**Computed density of states near the Fermi level, substitution energy and maximum atomic spin moment of manganese-doped crystals that contain molybdenum**

This entry collects density of states near the Fermi level, substitution energy and maximum atomic spin moment of 6 manganese-doped crystals that contain molybdenum, each obtained with PBE in GPAW 26.7.0.

| crystal | crystal structure | defect | DOS within 0.4 eV of the Fermi level (states/eV per atom) | substitution energy (eV) | max. spin moment of an atom (μB) |
|---|---|---|---|---|---|
| Mo | bcc | Mn-doped, cell of 32 atoms | 0.7 | 0.41 | 2.490 |
| HfMoC | P3m1 | Mn-doped, cell of 27 atoms | 0.6 | 1.49 | 2.203 |
| AlMo3 | Pm-3n | Mn-doped, cell of 32 atoms | 0.5 | 1.39 | 2.705 |
| WMoSi2Ge2 | P4mm | Mn-doped, cell of 24 atoms | 0.2 | 0.37 | 0.973 |
| MoSiGe | I4mm | Mn-doped, cell of 27 atoms | 0.2 | 1.00 | 0.818 |
| WMoSi4 | P4/mmm | Mn-doped, cell of 24 atoms | 0.2 | 0.43 | 0.709 |

The maximum atomic spin moment of Mn-doped AlMo3, 2.705 μB, is the largest maximum atomic spin moment listed, while that of Mn-doped WMoSi4, 0.709 μB, is the smallest maximum atomic spin moment. In general, the maximum atomic spin moment is larger where the density of states near the Fermi level is higher. The tendency does not hold for Mn-doped Mo and Mn-doped AlMo3. With a higher density of states near the Fermi level (0.7 states/eV per atom against 0.5 states/eV per atom), Mn-doped Mo still has a smaller maximum atomic spin moment (2.490 μB against 2.705 μB). The mean maximum atomic spin moment is 0.833 μB for the 3 crystals that contain silicon and 2.466 μB for all others.

The energies refer to neutral defects and to atoms taken from or returned to the pure elements.